## Point defects in crystals that contain germanium and their defect formation energy and maximum shift of a host atom

The following table gives calculated values for the defect formation energy and maximum shift of a host atom of 16 point defects in crystals that contain germanium. All values come from MACE-MPA-0 calculations performed in MACE 0.3.16.

| crystal | crystal structure | defect | defect formation energy (eV) | max. shift of a host atom (Å) |
|---|---|---|---|---|
| GeSb2Te4 | R-3m | Sb vacancy, cell of 27 atoms | 0.38 | 0.123 |
| SiGe | P3m1 | Ge interstitial, cell of 33 atoms | 2.65 | 0.116 |
| HfGeO4 | I4_1/a | Hf-on-Ge antisite, cell of 24 atoms | -5.03 | 0.187 |
| SiGe4SnPb2 | Amm2 | Si vacancy, cell of 31 atoms | 0.68 | 1.279 |
| Pd6Si2Ge | P3 | Si vacancy (site 2 of 2), cell of 26 atoms | 2.39 | 0.155 |
| Al2Ga2GeO8 | Cm | O vacancy (site 4 of 8), cell of 25 atoms | 5.50 | 0.550 |
| ZnGeSeC | I2_12_12_1 | Se-on-C antisite, cell of 32 atoms | -1.47 | 0.457 |
| GeTe | rock salt | Te vacancy, cell of 31 atoms | 1.69 | 0.116 |
| HfTiGe2O8 | Immm | O vacancy (next to 2 Ge and 1 Ti), cell of 35 atoms | 3.75 | 0.410 |
| YNbGe2O8 | I-4 | O interstitial, cell of 25 atoms | 1.76 | 0.562 |
| Si3Ge2 | R-3m | Ge vacancy (next to 4 Ge), cell of 29 atoms | 1.72 | 0.378 |
| MoGe2 | Pnma | Mo vacancy, cell of 23 atoms | 1.68 | 0.152 |
| Si3Ge4Sn | R3m | Sn vacancy, cell of 31 atoms | 1.14 | 0.558 |
| ZnGeO3 | R-3 | Zn-on-Ge antisite, cell of 40 atoms | 3.49 | 0.188 |
| Si2Ge3Sn | P3m1 | Sn-on-Ge antisite (next to 1 Si and 3 Sn), cell of 24 atoms | 0.47 | 0.145 |
| Si3Ge3N8 | Pm | Si vacancy (site 3 of 3), cell of 27 atoms | 11.24 | 0.238 |

Those 3 crystals in the table that contain tin average 0.661 Å in maximum shift of a host atom, while the others average 0.279 Å. The defect formation energy and the maximum shift of a host atom show no evident connection across these crystals.

Defect energies are for neutral defects, with atoms exchanged with the pure elements.